### Computed values of mean nearest-neighbour distance and surface energy for films with (11-20) faces that contain platinum

Listed below are the mean nearest-neighbour distance and surface energy of 6 films with (11-20) faces that contain platinum. None of the values is taken from experiment: each was calculated with MEAM, with LAMMPS 22 Jul 2025 used for the runs.

\begin{tabular}{lrrrr}
\hline
crystal & crystal structure & film & mean nearest-neighbour distance (Å) & surface energy (J/m²) \\
\hline
Cu2Pt(11-20) & P-3m1 & 6.7 Å & 2.5044 & 1.73 \\
Pt(11-20) & hcp & 6.9 Å & 2.5919 & 1.92 \\
CuPt(11-20) & R-3m & 9.5 Å & 2.5662 & 1.95 \\
NiPt(11-20) & WC type & 6.8 Å & 2.4931 & 2.01 \\
CoPt(11-20) & R-3m & 6.7 Å & 2.5977 & 2.30 \\
FePt(11-20) & R-3m & 4.0 Å & 2.5331 & 2.56 \\
\hline
\end{tabular}

The highest surface energy in the table is found for FePt(11-20), at 2.56 J/m², and the lowest surface energy for Cu2Pt(11-20), at 1.73 J/m². No clear relation between the mean nearest-neighbour distance and the surface energy can be seen in this table.